**Calculated volume per atom and density for crystals that contain carbon**

We calculated the volume per atom and density for 12 crystals that contain carbon, using PBE in Quantum ESPRESSO 7.5, and collected the results in the table that follows. We didn't calculate the mean atomic mass. You can read it off the chemical formula. Keep in mind that the calculations say nothing about whether each crystal can be made, and some of these exist only on paper.

```
crystal          volume per atom (Å³)  mean atomic mass (u)  density (g/cm³)
HfWMoC2 (R3m)                    12.7                  96.5           12.569
Ta2WMo3C6 (Cm)                   10.7                  75.5           11.685
TaC (R3m)                        14.1                  96.5           11.380
TaBC2 (R3m)                      10.5                  53.9            8.526
Zr3HfC4 (Cmmm)                   12.9                  62.5            8.025
Nb2CN (Amm2)                     11.2                  53.0            7.829
TiVMoC2 (R3m)                    11.2                  43.8            6.482
V2CN (P4/mmm)                     8.8                  32.0            6.004
VC (rock salt)                    9.0                  31.5            5.823
K2Zn2CO (P-6m2)                  19.1                  39.5            3.438
BC2N (Pmm2)                       5.9                  12.2            3.423
CO2 (P3_221)                      7.4                  14.7            3.301
```

The volume per atom and the mean atomic mass go the same way on the whole, in that the larger the one, the higher the other, as a rule rather than without fail. An exception is K2Zn2CO: its volume per atom is larger than that of Ta2WMo3C6 (19.1 Å³ against 10.7 Å³), yet its mean atomic mass is lower (39.5 u against 75.5 u).